# Elastic constant C12, effective electron mass and mean nearest-neighbour distance of crystals of three elements

Below are 8 crystals of three elements with their elastic constant C12, effective electron mass and mean nearest-neighbour distance. All values were calculated in the unnamed plane-wave code at the HISS level.

| crystal | C12 (GPa) | electron mass (mₑ) | mean nearest-neighbour distance (Å) |
|---|---|---|---|
| CaGeO3 (cubic perovskite) | 142 | 0.267 | 2.009 |
| HfCdN2 (P3m1) | 124 | 0.293 | 2.169 |
| Cd2SeO (P-4m2) | 71 | 0.140 | 2.370 |
| LaCuO2 (P6_3/mmc) | 71 | 0.738 | 1.963 |
| Zn2SeO (P-4m2) | 70 | 0.184 | 2.170 |
| ZnCd3Te4 (P3m1) | 34 | 0.122 | 2.758 |
| LiGaSe2 (I-42d) | 26 | 0.261 | 2.434 |
| Be4CdTe5 (I-4m2) | 20 | 0.370 | 2.485 |

On the whole, crystals with a higher elastic constant C12 have a smaller mean nearest-neighbour distance, though not without exception. Against the trend, HfCdN2 has a mean nearest-neighbour distance of 2.169 Å, larger than the 1.963 Å of LaCuO2, even though its elastic constant C12 of 124 GPa is higher than the 71 GPa of LaCuO2. Of all entries, CaGeO3 shows the highest elastic constant C12 (142 GPa) and Be4CdTe5 the lowest (20 GPa). Mean elastic constant C12: 88 GPa for the 4 crystals that contain oxygen, 51 GPa for the rest.